Here you find 14 films with (001) faces with their ionisation energy and mean nearest-neighbour distance, each calculated with PBE in GPAW.

| crystal | crystal structure | film | ionisation energy (eV) | mean nearest-neighbour distance (Å) |
|---|---|---|---|---|
| BiS2(001) | C2/m | 22.0 Å | 5.06 | 2.429 |
| TiCu4S4(001) | I-42m | 5.3 Å | 5.00 | 2.222 |
| NiWO4(001) | P2/c | 5.0 Å | 6.50 | 1.808 |
| GaAs(001) | Pa-3 | 10.6 Å | 4.78 | 2.445 |
| MgGeO3(001) | C2/c | 7.7 Å | 6.43 | 1.808 |
| SiO2(001) | P4_12_12 | 5.3 Å | 8.04 | 1.587 |
| BaAg2SnS4(001) | I222 | 12.5 Å | 4.97 | 2.541 |
| NaVO3(001) | C2/c | 11.2 Å | 6.94 | 1.822 |
| CuAgF4(001) | P2_1/c | 11.4 Å | 6.92 | 1.913 |
| ScTaO4(001) | P2/c | 7.7 Å | 6.49 | 1.938 |
| TlBr(001) | rock salt | 6.8 Å | 5.50 | 3.116 |
| KF(001) | rock salt | 10.8 Å | 5.98 | 2.684 |
| TiO2(001) | – | 7 Å, O at the surface | 6.35 | 1.940 |
| ZnWO4(001) | P2/c | 5.0 Å | 7.82 | 1.808 |

The ionisation energy and the mean nearest-neighbour distance mostly move in opposite directions: where the ionisation energy is higher, the mean nearest-neighbour distance is usually smaller. CuAgF4(001) does not fit this tendency: its ionisation energy is higher than that of MgGeO3(001) (6.92 eV against 6.43 eV), yet its mean nearest-neighbour distance is larger, 1.913 Å against 1.808 Å. The mean nearest-neighbour distance ranges from 1.587 Å for SiO2(001) up to 3.116 Å for TlBr(001).